### Minimum direct gaps across crystals that contain selenium

Here are calculated minimum direct gaps for 7 crystals that contain selenium. The calculations were done with r2SCAN+rVV10 in VASP. All structures come from an earlier relaxation with PBE+D3(BJ). The mean atomic mass is not a calculated result. It follows from the formula.

```
crystal	structure	minimum direct gap (eV)	mean atomic mass (u)
BiSb3Te3Se3	R3m	0.32	119.40
W2Mo2Te3Se5	P3m1	0.97	111.44
Mo2TeSe3	Imm2	1.01	92.74
MoTeSe	P-3m1	1.38	100.84
Mo2SeS3	R3m	1.43	61.18
Cu2WSe2S2	Fmm2	1.48	76.14
ZnSe	wurtzite	1.91	72.18
```

- Sorting by minimum direct gap puts the crystals roughly, but not exactly, in order of falling mean atomic mass.
- One case against the trend: for MoTeSe the minimum direct gap is 1.38 eV and the mean atomic mass is 100.84 u, for Mo2TeSe3 the minimum direct gap is 1.01 eV and the mean atomic mass is 92.74 u. The larger minimum direct gap here comes with the higher mean atomic mass.
- The 4 crystals that contain tellurium have a mean minimum direct gap of 0.92 eV. The others average 1.61 eV.